This table holds 10 crystals of the NiAs type that contain selenium. For each one it gives the lattice parameter c, density and volume per atom, as calculated with PET-OMat-S in UPET 0.3.1.

| crystal | c (Å) | density (g/cm³) | volume per atom (Å³) |
|---|---|---|---|
| SbSe | 8.17 | 6.4 | 25.9 |
| GaSe | 6.71 | 5.7 | 21.6 |
| ScSe | 6.52 | 4.9 | 21.1 |
| MgSe | 6.46 | 4.1 | 21.0 |
| CrSe | 6.20 | 5.6 | 19.6 |
| ZnSe | 6.17 | 6.1 | 19.6 |
| MnSe | 5.96 | 5.8 | 19.1 |
| PdSe | 5.87 | 8.2 | 18.7 |
| VSe | 5.95 | 6.0 | 17.9 |
| NiSe | 5.20 | 7.4 | 15.4 |

In most cases, a crystal with a larger volume per atom also has a larger lattice parameter c. This is a tendency, not a law. VSe and PdSe are a counterexample. With 18.7 Å³ against 17.9 Å³, PdSe has the larger volume per atom. But its lattice parameter c is smaller: 5.87 Å, against 5.95 Å for VSe. The lattice parameter c ranges from 5.20 Å for NiSe to 8.17 Å for SbSe.